Calculated band gaps for crystals of space group Ima2

The table gives band gaps of 7 crystals of space group Ima2. These are calculated values, obtained with LDA in VASP. Before these calculations, the structures were relaxed with PBEsol. The mean atomic mass is not a calculated result. It follows from the formula.

| crystal | band gap (eV) | mean atomic mass (u) |
|---|---|---|
| CsHClF | 4.87 | 47.09 |
| Ca2In2O5 | 0.98 | 43.31 |
| Sr2In2O5 | 0.95 | 53.88 |
| Ba2In2O5 | 0.93 | 64.92 |
| RbYCdN2 | 0.26 | 62.96 |
| In2PBr | 0.00 | 85.13 |
| GaInTeSe | 0.00 | 97.78 |

Sorting by band gap roughly reverses the order by mean atomic mass. A larger band gap mostly means a lower mean atomic mass. Compare CsHClF and Ca2In2O5. Band gap: 4.87 eV and 0.98 eV. Mean atomic mass: 47.09 u and 43.31 u. So CsHClF has the larger band gap but the higher mean atomic mass. The band gap decreases step by step down the group: Ca2In2O5 0.98 eV, Sr2In2O5 0.95 eV, Ba2In2O5 0.93 eV.

Measured band gaps are usually larger than those calculated with LDA.